The workflow computed distance to the site's neighbours and change in volume per atom for 17 selenium-doped crystals. It used MACE-MPA-0 as the method and MACE 0.3.16 as the program. The results are collected in the following table.

```
crystal	crystal structure	defect	mean distance to neighbours (Å)	change in volume (%)
Ba2CuHgS4	P4/mmm	Se-doped, cell of 32 atoms	2.47	0.76
Al8Sb3As2P3	P3m1	Se-doped, cell of 48 atoms	2.58	0.01
CuSi2P3	P3m1	Se-doped, cell of 24 atoms	2.54	2.41
ZnS	P6_3mc	Se-doped, cell of 48 atoms	2.45	0.70
Ge	P4_32_12	Se-doped, cell of 48 atoms	2.65	0.14
MgS	rock salt	Se-doped, cell of 32 atoms	2.67	1.11
BaZnSnSb2	Cmc2_1	Se-doped, cell of 30 atoms	3.22	-0.12
GaInAs2	P-4m2	Se-doped, cell of 32 atoms	2.70	0.27
Si3N4	P6_3/m	Se-doped, cell of 28 atoms	2.20	5.93
ZnGeO3	R3c	Se-doped, cell of 40 atoms	2.34	6.14
YBi2BrO4	P4/mmm	Se-doped, cell of 32 atoms	3.69	-0.71
ZnCdHgS3	Cm	Se-doped, cell of 36 atoms	2.65	0.73
BaCu2O2	I4_1/amd	Se-doped, cell of 30 atoms	2.24	4.38
Zr3CN	R3c	Se-doped, cell of 30 atoms	2.55	3.65
Al2InAsP2	P3m1	Se-doped, cell of 54 atoms	2.63	0.06
MgAl2O4	Cmcm	Se-doped, cell of 70 atoms	2.29	3.27
MgSiO3	Pnma	Se-doped, cell of 40 atoms	2.32	6.41
```

For Se-doped YBi2BrO4, the distance to the site's neighbours is 3.69 Å. No other crystal in the table reaches this value. At the other end, Se-doped Si3N4 has the smallest distance to the site's neighbours, 2.20 Å. As a rule, the distance to the site's neighbours is smaller in crystals whose change in volume per atom is larger. Se-doped MgS and Se-doped Al8Sb3As2P3 are an example of an exception. Although the change in volume per atom of Se-doped MgS is larger, at 1.11 % against 0.01 %, its distance to the site's neighbours is larger, at 2.67 Å against 2.58 Å.